Density, band gap and mean nearest-neighbour distance computed for a set of crystals that contain gallium

For 7 crystals that contain gallium, the density, band gap and mean nearest-neighbour distance were calculated with PBE+U in GPAW 26.7.0 and are given in the table.

| crystal | structure | density (g/cm³) | band gap (eV) | mean nearest-neighbour distance (Å) |
|---|---|---|---|---|
| GaCuSO | P3m1 | 4.78 | 0.00 | 2.15 |
| ScGaCu2O4 | P-3m1 | 5.14 | 1.11 | 1.92 |
| AlGaCu2O4 | P2/m | 5.43 | 1.48 | 1.91 |
| GaCuS2 | P6_3/mmc | 4.08 | 0.87 | 2.25 |
| GaCuO2 | P6_3/mmc | 5.91 | 0.90 | 1.92 |
| GaCuTeO | P3m1 | 6.01 | 0.00 | 2.21 |
| GaCuSeO | P3m1 | 5.57 | 0.00 | 2.17 |

A larger band gap mostly goes with a smaller mean nearest-neighbour distance in this table. GaCuS2 and GaCuSO are one exception to this tendency: GaCuS2 has the larger band gap (0.87 eV against 0.00 eV), yet its mean nearest-neighbour distance is larger (2.25 Å against 2.15 Å).